Table of Fermi velocity and density of states near the Fermi level for crystals that contain zirconium

The table below lists the calculated Fermi velocity and density of states near the Fermi level of 11 crystals that contain zirconium, obtained with WC in FLEUR MaX-R8.1. These values were computed on structures relaxed beforehand with PBEsol. The mean atomic mass is not a calculated result: it follows directly from the formula.

```
crystal,structure,mean atomic mass (u),mean Fermi velocity (×10⁵ m/s),DOS within 0.2 eV of the Fermi level (states/eV per atom)
ZrH2,I4/mmm,31.08,4.54,0.19
ZrTiN2,P-6m2,41.78,4.28,0.27
ZrCrN2,R-3m,42.81,6.25,0.21
ZrC,rock salt,51.62,5.63,0.15
ZrNbN2,Pmm2,53.04,3.36,0.52
ZrTiSiGe,Pmm2,59.95,3.67,0.52
ZrTaCN,P4/mmm,74.55,8.86,0.32
ZrVMo2,P2/m,83.52,3.92,1.13
Zr2GaRh,Pmmm,88.77,3.63,0.89
ZrPt,CsCl type,143.15,5.72,0.98
ZrAu2,I4/mmm,161.72,2.50,0.54
```

As a rule, though not without exceptions, a higher mean atomic mass goes together with a higher density of states near the Fermi level in this table. Against the tendency, ZrAu2 combines a higher mean atomic mass than ZrVMo2 (161.72 u against 83.52 u) with a density of states near the Fermi level that is lower (0.54 states/eV per atom against 1.13 states/eV per atom).